### Crystals that contain scandium: mean nearest-neighbour distance, density and band gap

Calculated values of the mean nearest-neighbour distance, density and band gap for 15 crystals that contain scandium are collected in the table. The calculations used mBEEF in VASP. Not all of these crystals are necessarily possible to make, and some exist only on paper. Calculations like these cannot settle that question.

| crystal | mean nearest-neighbour distance (Å) | density (g/cm³) | band gap (eV) |
|---|---|---|---|
| Sc2GeTe2Se2 (R-3m) | 2.671 | 4.362 | 0.0 |
| La3ScO (Pm-3m) | 2.761 | 5.978 | 0.0 |
| Mg2Sc6N (Fm-3m) | 2.452 | 2.887 | 0.0 |
| Mg2Sc6C (Fm-3m) | 2.490 | 2.762 | 0.0 |
| ScPdSb (half-Heusler) | 2.735 | 7.196 | 0.4 |
| ScPdAs (half-Heusler) | 2.635 | 6.668 | 0.6 |
| ScPdP (half-Heusler) | 2.588 | 5.675 | 0.8 |
| ScIn3N4 (P-43m) | 2.136 | 5.987 | 1.4 |
| ScGaIn2N4 (R3m) | 2.242 | 7.196 | 1.6 |
| LaScSe3 (Pnma) | 2.749 | 5.310 | 1.8 |
| ScAlIn2N4 (R3m) | 2.214 | 6.614 | 2.1 |
| LuScIn2N4 (P2/m) | 2.306 | 8.359 | 2.1 |
| YScIn2N4 (P2/m) | 2.320 | 6.780 | 2.2 |
| ScAgO2 (R-3m) | 2.087 | 5.429 | 2.6 |
| ScVO4 (I4_1/a) | 1.809 | 4.160 | 2.8 |

On the whole, the band gap is smaller where the mean nearest-neighbour distance is larger. Compare LaScSe3 with Mg2Sc6N. The mean nearest-neighbour distance of LaScSe3 is larger (2.749 Å against 2.452 Å), while its band gap is larger (1.8 eV against 0.0 eV). Another case to look at is YScIn2N4 compared with ScIn3N4. Although YScIn2N4 has the larger mean nearest-neighbour distance of the two, at 2.320 Å against 2.136 Å, its band gap is larger: 2.2 eV for YScIn2N4, 1.4 eV for ScIn3N4. For the mean nearest-neighbour distance, the extremes are La3ScO at 2.761 Å and ScVO4 at 1.809 Å. With almost equal mean nearest-neighbour distance, 2.735 Å for ScPdSb and 2.749 Å for LaScSe3, the two crystals still differ clearly in band gap, 0.4 eV against 1.8 eV. The series ScPdP 2.588 Å, ScPdAs 2.635 Å, ScPdSb 2.735 Å replaces one element by the next in its group, and each step raises the mean nearest-neighbour distance.